# Crystals of three elements: Poisson's ratio, longitudinal speed of sound and Young's modulus

I ran MACE-MPA-0 calculations in MACE 0.3.16 for 9 crystals of three elements. The table gives their Poisson's ratio, longitudinal speed of sound and Young's modulus.

\begin{tabular}{lrrrr}
\hline
crystal & structure & Poisson's ratio & longitudinal speed of sound (km/s) & Young's modulus (GPa) \\
\hline
PdRh2O4 & spinel & 0.46 & 5.01 & 41.12 \\
Ti3CN2 & P2\_1/m & 0.21 & 10.14 & 476.45 \\
MgNi5Te6 & P-31m & 0.35 & 3.92 & 70.81 \\
Cu2SO & P-4m2 & 0.43 & 4.69 & 38.51 \\
Cd3AsP & Cmme & 0.36 & 3.51 & 42.56 \\
CrCu2O4 & Imma & 0.39 & 5.95 & 100.82 \\
Fe3Co4Ni5 & P4/mmm & 0.31 & 5.86 & 215.82 \\
ZrPtGe2 & Pmma & 0.33 & 4.30 & 126.66 \\
Al3Co2Ir & P-3m1 & 0.28 & 6.32 & 272.74 \\
\hline
\end{tabular}

Ti3CN2 has the highest Young's modulus in the table, at 476.45 GPa. Cu2SO has the lowest, at 38.51 GPa. Young's modulus and Poisson's ratio mostly move in opposite directions. Where the Young's modulus is higher, the Poisson's ratio is usually lower.

PdRh2O4 is one case that doesn't fit. Its Young's modulus of 41.12 GPa is higher than the 38.51 GPa of Cu2SO. Its Poisson's ratio of 0.46 is higher than the 0.43 of Cu2SO. For the 3 crystals that contain oxygen, I get a mean Young's modulus of 60.15 GPa. The remaining ones give 200.84 GPa.